Each row gives the calculated electron affinity and ionisation energy of one of 6 films that contain antimony (LAK, VASP). Before these calculations, the structures were relaxed using LDA.

\begin{tabular}{lrrrr}
\hline
crystal & crystal structure & film & electron affinity (eV) & ionisation energy (eV) \\
\hline
IrSbS(100) & Pmn2\_1 & 7.7 Å & 4.85 & 4.97 \\
Al2InSb2As(100) & I-4m2 & 8.6 Å & 3.91 & 4.86 \\
Al4SbAs3(10-10) & – & 14 Å, Sb at the surface & 3.48 & 4.54 \\
Bi3SbTe5Se(010) & Cm & 4.3 Å & 3.38 & 4.70 \\
Li3Sb(11-20) & P6\_3/mmc & 11.4 Å & 3.18 & 4.32 \\
K3Sb(110) & Fm-3m & 17.4 Å & 2.06 & 2.81 \\
\hline
\end{tabular}

The largest electron affinity belongs to IrSbS(100) (4.85 eV), the smallest to K3Sb(110) (2.06 eV). Crystals with a higher ionisation energy mostly have a larger electron affinity as well. The trend fails for Bi3SbTe5Se(010) against Al4SbAs3(10-10). With the higher ionisation energy (4.70 eV against 4.54 eV), Bi3SbTe5Se(010) has the smaller electron affinity (3.38 eV against 3.48 eV).